For 14 crystals that contain aluminium, effective electron mass, effective hole mass and minimum direct gap were calculated with LDA in SIESTA, and the table gives the results. Structures come from an earlier relaxation with PBE. Mean atomic mass needs no calculation and is derived from the formula.

```
crystal            electron mass (mₑ)  hole mass (mₑ)  minimum direct gap (eV)  mean atomic mass (u)
Al3Ga2As5 (R3m)                   0.1            0.14                     0.80                    60
Al6Sb2As3P (P3m1)                 0.1            0.25                     0.32                    55
Cs2Al2SO3 (R-3m)                  0.3            1.84                     3.29                    50
Sc2AlIn3N6 (Cm)                   0.2            0.54                     1.27                    45
Al2GaAsP2 (P3m1)                  0.3            0.20                     1.48                    43
AlGaInN3 (P3m1)                   0.1            0.53                     0.84                    42
AlGa3InN5 (R3m)                   0.1            0.52                     0.91                    42
Al2AsP (R3m)                      0.3            0.29                     2.01                    40
YAlGaN3 (Cm)                      0.6            1.23                     2.44                    38
Al2GaInO6 (Cm)                    0.3            4.75                     1.88                    33
ScAlGaN3 (P3m1)                   0.3            0.76                     2.62                    31
AlGaO3 (Cm)                       0.3            4.09                     2.91                    29
Sc3AlO6 (Cm)                      1.6            2.40                     3.65                    26
ScAl3N4 (P3m1)                    1.0            1.31                     2.91                    23
```

A larger minimum direct gap tends to go with a larger effective hole mass, though not without exceptions. ScAl3N4 and Al2GaInO6 go against this tendency. The minimum direct gap of ScAl3N4 is 2.91 eV and that of Al2GaInO6 is 1.88 eV, but the effective hole mass of ScAl3N4, 1.31 mₑ, is smaller than that of Al2GaInO6, 4.75 mₑ. Split by whether they contain oxygen, the crystals give mean effective hole masses of 3.27 mₑ for the 4 that do and 0.58 mₑ for the others.